The table below lists the defect formation energy, maximum shift of a host atom and outward shift of the neighbours of 7 point defects in crystals that contain zirconium. I calculated all values with MACE-MPA-0 in MACE.

```json
[
  {"crystal": "ZrHf3", "crystal structure": "Pmm2", "defect": "Hf-on-Zr antisite, cell of 32 atoms", "defect formation energy (eV)": 0.00, "max. shift of a host atom (Å)": 0.017, "mean outward shift of neighbours (Å)": -0.014},
  {"crystal": "ZrTaC2", "crystal structure": "R-3m", "defect": "C vacancy, cell of 27 atoms", "defect formation energy (eV)": 1.06, "max. shift of a host atom (Å)": 0.102, "mean outward shift of neighbours (Å)": 0.083},
  {"crystal": "ZrCuSiAs", "crystal structure": "P4/nmm", "defect": "Cu-on-As antisite, cell of 32 atoms", "defect formation energy (eV)": 1.53, "max. shift of a host atom (Å)": 0.059, "mean outward shift of neighbours (Å)": -0.019},
  {"crystal": "ZrHfTiN3", "crystal structure": "I4mm", "defect": "Ti vacancy, cell of 29 atoms", "defect formation energy (eV)": 2.11, "max. shift of a host atom (Å)": 0.118, "mean outward shift of neighbours (Å)": 0.103},
  {"crystal": "Zr2AlN", "crystal structure": "P6_3/mmc", "defect": "Al vacancy, cell of 31 atoms", "defect formation energy (eV)": 2.21, "max. shift of a host atom (Å)": 0.119, "mean outward shift of neighbours (Å)": -0.012},
  {"crystal": "Zr3TiO8", "crystal structure": "I-42m", "defect": "O vacancy (4-fold site), cell of 23 atoms", "defect formation energy (eV)": 5.34, "max. shift of a host atom (Å)": 0.305, "mean outward shift of neighbours (Å)": -0.055},
  {"crystal": "ZrHf3O8", "crystal structure": "P1", "defect": "O vacancy (site 7 of 8), cell of 23 atoms", "defect formation energy (eV)": 6.16, "max. shift of a host atom (Å)": 0.157, "mean outward shift of neighbours (Å)": 0.074}
]
```

Crystals with a larger maximum shift of a host atom mostly have a higher defect formation energy as well. The tendency does not hold for the C vacancy in ZrTaC2 and the Cu-on-As antisite in ZrCuSiAs: although the maximum shift of a host atom of the C vacancy in ZrTaC2 (0.102 Å) is larger than that of the Cu-on-As antisite in ZrCuSiAs (0.059 Å), the defect formation energy of the C vacancy in ZrTaC2 (1.06 eV) is lower than that of the Cu-on-As antisite in ZrCuSiAs (1.53 eV). I find the largest maximum shift of a host atom for the O vacancy in Zr3TiO8 (0.305 Å) and the smallest for the Hf-on-Zr antisite in ZrHf3 (0.017 Å).